Calculations with HSE06 in VASP supply the band gap, density and mean nearest-neighbour distance of 18 crystals that contain sodium, and the table collects the results.

```
crystal              structure  band gap (eV)  density (g/cm³)  mean nearest-neighbour distance (Å)
NaBeP                 P6_3/mmc            2.2            2.045                                2.428
NaNbO3        cubic perovskite            3.0            4.484                                2.128
Na2CO3                P6_3/mcm            6.3            2.673                                1.668
NaBeSb                P6_3/mmc            1.5            3.680                                2.709
NaGaS2                   I-42d            3.8            2.822                                2.406
KNaTaNbO6                 Pmmm            3.2            5.776                                2.141
NaCN                      Pmmn            6.9            1.676                                1.610
Na2BH4ClO4              P4/nmm            6.6            2.085                                1.368
Na2AlBSe4                  I-4            3.7            3.610                                2.322
NaNbO3                    P4mm            3.1            4.411                                2.020
Na2MgSnSe3S                 Cm            2.1            3.289                                2.550
Na2HgSnTe2S2              Fmm2            0.7            4.375                                2.611
Na5LiSb2                P4/mmm            1.1            3.001                                3.195
NaLi7                    Im-3m            0.0            0.655                                3.089
CsNa2Bi                Heusler            0.6            4.701                                3.543
Na5Li3                   Im-3m            0.0            0.902                                3.436
KNaTa2O6                P4/mmm            3.6            6.928                                2.145
NaTaO3        cubic perovskite            3.7            6.834                                2.134
```

Comparing the density with the mean nearest-neighbour distance across the table, we find no consistent pattern connecting them. Of all the crystals in the table, KNaTa2O6 has the highest density, at 6.928 g/cm³, whereas NaLi7 has the lowest density, at 0.655 g/cm³. A close similarity in density does not guarantee one in mean nearest-neighbour distance. NaBeP (2.045 g/cm³) and Na2BH4ClO4 (2.085 g/cm³) are a case in point, with a mean nearest-neighbour distance of 2.428 Å and 1.368 Å. Averaged over the 3 crystals that contain tantalum, the density comes to 6.513 g/cm³. The remaining crystals give a mean of 2.961 g/cm³.